## Crystals that contain platinum: Young's modulus, density, Debye temperature and bulk modulus

We calculated the Young's modulus, density, Debye temperature and bulk modulus of 20 crystals that contain platinum. The method was PBEsol, and the program was the unnamed code.

<table>
<tr><th>crystal</th><th>structure</th><th>Young's modulus (GPa)</th><th>density (g/cm³)</th><th>elastic Debye temperature (K)</th><th>bulk modulus (GPa)</th></tr>
<tr><td>Cs2PtI3Cl</td><td>Amm2</td><td>13</td><td>4.7</td><td>99</td><td>8.7</td></tr>
<tr><td>Cs2PtI2Cl2</td><td>Cmmm</td><td>14</td><td>4.7</td><td>107</td><td>9.2</td></tr>
<tr><td>Rb4PdPt</td><td>R-3m</td><td>16</td><td>4.4</td><td>113</td><td>13.0</td></tr>
<tr><td>Sc4PdPt3Sb4</td><td>P-43m</td><td>148</td><td>9.0</td><td>303</td><td>121.3</td></tr>
<tr><td>PtGe2</td><td>Pnnm</td><td>152</td><td>10.8</td><td>297</td><td>133.1</td></tr>
<tr><td>CuAgPt</td><td>half-Heusler</td><td>80</td><td>12.5</td><td>201</td><td>146.6</td></tr>
<tr><td>TaAg3Pt</td><td>Cm</td><td>165</td><td>14.3</td><td>274</td><td>171.5</td></tr>
<tr><td>PdPtSi2</td><td>Pmc2_1</td><td>197</td><td>10.1</td><td>370</td><td>182.9</td></tr>
<tr><td>ThPt3</td><td>P6_3/mmc</td><td>138</td><td>18.5</td><td>209</td><td>199.1</td></tr>
<tr><td>Al4NiPt2Ru</td><td>Pmmm</td><td>176</td><td>10.2</td><td>355</td><td>200.5</td></tr>
<tr><td>PtWGe2</td><td>Heusler</td><td>206</td><td>14.6</td><td>313</td><td>203.6</td></tr>
<tr><td>ZrPtRuSi2</td><td>I-4m2</td><td>259</td><td>9.6</td><td>431</td><td>208.7</td></tr>
<tr><td>TiAlPt2</td><td>P4/mmm</td><td>216</td><td>13.3</td><td>337</td><td>211.5</td></tr>
<tr><td>Pt6SiGe2</td><td>P-6</td><td>113</td><td>16.6</td><td>213</td><td>213.6</td></tr>
<tr><td>PaPt3</td><td>P6_3/mmc</td><td>181</td><td>19.3</td><td>239</td><td>230.7</td></tr>
<tr><td>FePdPt2</td><td>P4/mmm</td><td>235</td><td>16.1</td><td>322</td><td>236.1</td></tr>
<tr><td>VPdPt</td><td>Pmmn</td><td>291</td><td>13.9</td><td>391</td><td>249.4</td></tr>
<tr><td>AgPtMo6</td><td>Pm-3</td><td>228</td><td>11.9</td><td>359</td><td>266.9</td></tr>
<tr><td>TaPt2Mo5</td><td>P-4m2</td><td>265</td><td>14.1</td><td>356</td><td>276.9</td></tr>
<tr><td>PtRu2</td><td>CdI2 type</td><td>439</td><td>15.8</td><td>456</td><td>314.7</td></tr>
</table>

There is a tendency for Young's modulus and Debye temperature to move in the same direction. Crystals with a higher Young's modulus mostly show a higher Debye temperature. The trend does not hold for FePdPt2 and PdPtSi2. FePdPt2 has a higher Young's modulus than PdPtSi2 (235 GPa and 197 GPa). Its Debye temperature of 322 K is still lower than the 370 K of PdPtSi2. The 3 crystals that contain ruthenium have a mean Debye temperature of 414 K. For the others, the mean is 265 K.